Data on crystals of space group I4/m: minimum direct gaps

The values in this table are calculated minimum direct gaps for 13 crystals of space group I4/m, obtained with LAK as implemented in VASP. All calculations use crystal structures relaxed previously with PBEsol. Unlike the other columns, the mean atomic mass follows directly from each formula.

```
crystal    mean atomic mass (u)  minimum direct gap (eV)
Ba2VBiO6                  63.06                     1.23
Ba2CaMoO6                 50.67                     2.78
Sr2HfTiO6                 49.76                     3.42
Ba2LaVO6                  56.05                     2.13
Sr2TaGaO6                 52.19                     4.86
Ba2CaWO6                  59.46                     3.45
Ba2CaTeO6                 53.83                     4.41
Sr2ZrTiO6                 41.03                     3.35
YSc4N5                    33.88                     1.14
SrTiO3                    36.70                     3.30
Sr2TiPbO6                 52.63                     2.32
PbTiO3                    60.61                     2.70
Ca2TaGaO6                 42.68                     5.15
```

Within this table, the mean atomic mass does not follow the minimum direct gap in any clear way. Of all entries, Ca2TaGaO6 has the largest minimum direct gap (5.15 eV) and YSc4N5 the smallest (1.14 eV).